For 15 crystals of space group Cm that contain phosphorus I have put together the band gaps below. None of these numbers are measured. They come from r2SCAN calculations run in GPAW 26.7.0. The crystal structures themselves had been relaxed beforehand with a different method, PBE. Unlike the other columns, the mean atomic mass is simply worked out from the formula and is not a computed result.

```
crystal      mean atomic mass (u)  band gap (eV)
B4SbAsP2                    37.73           0.74
In4SbAsP2                   89.74           0.00
Ga4SbAsP2                   67.19           0.25
ReWP4                       82.32           0.00
Al6SbAs4P                   51.19           1.61
AlGaIn2AsP3                 61.77           1.13
GaIn4As2P3                  77.18           0.48
Al4SbAsP2                   45.82           1.10
Al4Sb2AsP                   57.17           1.24
AlIn4As2P3                  72.90           0.83
Nb6AsP5                     65.60           0.00
AlGaIn3P5                   59.60           1.37
AlGa3AsP3                   50.50           1.76
Ga2In4As3P3                 76.37           0.21
Al3Ga2As2P3                 46.32           1.79
```

Take B4SbAsP2 0.74 eV, Al4SbAsP2 1.10 eV, Ga4SbAsP2 0.25 eV, In4SbAsP2 0.00 eV. Only one element is replaced each time, by the next one down the same group, yet the band gap goes up at some steps and down at others. As a rough guide, the crystals whose band gap is larger are mostly the ones whose mean atomic mass is lower. Compare AlGaIn3P5 with B4SbAsP2: the band gap is 1.37 eV for AlGaIn3P5 and 0.74 eV for B4SbAsP2, so AlGaIn3P5 has the larger band gap. Even so, its mean atomic mass of 59.60 u is higher than the 37.73 u of B4SbAsP2. GaIn4As2P3 and Nb6AsP5 go against the trend as well. The band gap of GaIn4As2P3 is larger (0.48 eV compared with 0.00 eV), but its mean atomic mass (77.18 u) is higher than that of Nb6AsP5 (65.60 u).